Band gaps calculated for crystals of space group Amm2 that contain oxygen

Listed here are 7 crystals of space group Amm2 that contain oxygen together with their band gaps, which were obtained from LAK calculations in VASP. The geometries used here come from an earlier relaxation with LDA. No calculation is involved in the mean atomic mass, which follows from the composition given by the formula.

| crystal | band gap (eV) | mean atomic mass (u) |
|---|---|---|
| TiWO5 | 0.00 | 45 |
| VAlPb2O6 | 1.16 | 59 |
| Sr2HfPbO6 | 1.66 | 66 |
| ScVPb2O6 | 2.20 | 61 |
| VInPb2O6 | 2.52 | 68 |
| Sr2HfTiO6 | 3.16 | 50 |
| Sr2ZrHfO6 | 4.44 | 54 |

At the upper end of the range of band gap lies Sr2ZrHfO6 with 4.44 eV, and at the lower end TiWO5 with 0.00 eV. No clear relation between the mean atomic mass and the band gap is apparent in this table. Averaged over the 3 entries that contain strontium, the band gap is 3.09 eV, whereas the remaining crystals average 1.47 eV.